### Calculated bulk modulus, longitudinal speed of sound and formation energy of crystals of three elements

Each row gives the bulk modulus, longitudinal speed of sound and formation energy of one of 13 crystals of three elements, as calculated with PET-MAD-S 1.6 in UPET.

```
crystal,bulk modulus (GPa),longitudinal speed of sound (km/s),formation energy (eV/atom)
Si12GeC3 (R3),114.57,8.1,0.402
HfTiC2 (P4/mmm),221.99,7.1,-1.039
CaMgS2 (Fd-3m),69.51,7.0,-2.078
ZrNbN2 (P-3m1),227.98,6.9,-1.547
NbAlRu (Amm2),183.36,5.9,-0.408
Y3SeS2 (Immm),85.86,5.1,-2.206
Al2SbAs (R3m),57.64,5.0,-0.396
Pd2SiGe (Pmc2_1),133.19,5.0,-0.445
PtIrMo6 (Pm-3),211.11,4.9,-0.092
Sc5GeTe4 (I4/m),63.00,4.5,-1.301
Zn5Te2Se3 (Imm2),54.01,4.1,-0.745
Hg5Te4Se (I-4),39.58,2.7,-0.217
RbK3Bi8 (P-4m2),31.06,2.5,-0.363
```

Where the bulk modulus is higher, the longitudinal speed of sound is mostly higher too. PtIrMo6 and CaMgS2 do not fit. The bulk modulus is higher for PtIrMo6 (211.11 GPa against 69.51 GPa), while the longitudinal speed of sound of PtIrMo6 is lower (4.9 km/s against 7.0 km/s).

Longitudinal speed of sound ranges from 2.5 km/s for RbK3Bi8 to 8.1 km/s for Si12GeC3. The 3 crystals that contain tellurium have a mean longitudinal speed of sound of 3.8 km/s, the others one of 5.8 km/s.